What follows is a table of 6 crystals of space group I-4m2 that contain tungsten. For each, the lattice parameter a and density come from calculations with PBE, carried out in Quantum ESPRESSO 7.5.

<table>
<tr><th>crystal</th><th>a (Å)</th><th>density (g/cm³)</th></tr>
<tr><td>W4SN</td><td>4.59</td><td>15.47</td></tr>
<tr><td>W4CS</td><td>4.57</td><td>15.29</td></tr>
<tr><td>W4BS</td><td>4.59</td><td>15.01</td></tr>
<tr><td>ZrMnOsW</td><td>4.46</td><td>13.79</td></tr>
<tr><td>HfWO4</td><td>4.02</td><td>9.24</td></tr>
<tr><td>TiWO4</td><td>3.93</td><td>7.32</td></tr>
</table>

The 3 crystals that contain sulfur have a mean lattice parameter a of 4.58 Å, while the rest average 4.14 Å. There is a general tendency in the table for a larger lattice parameter a to go along with a higher density. The tendency does not hold everywhere. Compared with W4CS, W4BS has a larger lattice parameter a (4.59 Å against 4.57 Å) but a lower density (15.01 g/cm³ against 15.29 g/cm³).